Mean nearest-neighbour distance and formation energy for crystals that contain zinc

For 9 crystals that contain zinc, I calculated the mean nearest-neighbour distance and formation energy with SevenNet-l3i5+D3(BJ), using SevenNet. The values are collected below. Unlike the other columns, the mean atomic mass is taken from the formula rather than from any calculation.

```
crystal,mean nearest-neighbour distance (Å),mean atomic mass (u),formation energy (eV/atom)
Zn3PbTe4 (P3m1),2.6963,114.2,-0.32
ZnCdTe2 (R3m),2.6945,108.2,-0.37
Zn3CdHg2Se6 (Cm),2.5223,98.6,-0.46
Zn3Cd2Se5 (R3m),2.4949,81.6,-0.60
ZnCdC2O6 (R32),1.4796,29.8,-1.42
ZnSnO3 (R-3),2.0458,46.4,-1.59
MgZn4O5 (R3m),1.9849,36.6,-1.69
Zn4SiGeO8 (I-4),1.7852,35.0,-1.82
Mg3ZnO4 (R-3m),2.1055,25.3,-2.47
```

ZnCdC2O6 shows the smallest mean nearest-neighbour distance (1.4796 Å), and Zn3PbTe4 the largest (2.6963 Å). There is a general tendency for the mean atomic mass to be higher in crystals whose mean nearest-neighbour distance is larger, with some departures. This does not hold for Mg3ZnO4 and MgZn4O5. Although the mean nearest-neighbour distance of Mg3ZnO4 is larger (2.1055 Å compared with 1.9849 Å), its mean atomic mass is lower (25.3 u compared with 36.6 u).